### The density and volume per atom of crystals of three elements, as calculated

Below, the density and volume per atom are listed for 12 crystals of three elements. These values were obtained from calculations with AM05 in VASP. No calculation was needed for the mean atomic mass, since it follows from the formula.

| crystal | structure | density (g/cm³) | mean atomic mass (u) | volume per atom (Å³) |
|---|---|---|---|---|
| SrMn2P2 | P-3m1 | 4.96 | 52 | 17.39 |
| BaZn2As2 | I4/mmm | 6.16 | 84 | 22.53 |
| ZrGeTe | P4/nmm | 7.69 | 97 | 20.99 |
| CaPd2Ge2 | I4/mmm | 7.19 | 80 | 18.39 |
| LaSbTe | P4/nmm | 7.13 | 129 | 30.12 |
| SrAlSi | P-6m2 | 3.26 | 48 | 24.22 |
| Ti3AlC | Pm-3m | 4.28 | 37 | 14.18 |
| LaRuSi3 | I4mm | 6.12 | 65 | 17.60 |
| LaRh3C | Pm-3m | 10.39 | 92 | 14.69 |
| CeRh3B2 | P6/mmm | 10.08 | 78 | 12.92 |
| SrAuSi3 | I4mm | 6.47 | 74 | 18.94 |
| PtTeSe | P3m1 | 10.12 | 134 | 21.98 |

The density and the mean atomic mass broadly rise together: the crystals with a higher density mostly have a higher mean atomic mass. This does not hold for CeRh3B2 and LaSbTe. The density of CeRh3B2 is higher (10.08 g/cm³ against 7.13 g/cm³), but its mean atomic mass is lower, at 78 u against 129 u. The heavier atoms of LaSbTe would by themselves give a higher density. This is outweighed, however, by a volume per atom of 30.12 Å³, against 12.92 Å³ for CeRh3B2, and since density is mean atomic mass divided by volume per atom, LaSbTe ends up the less dense of the two.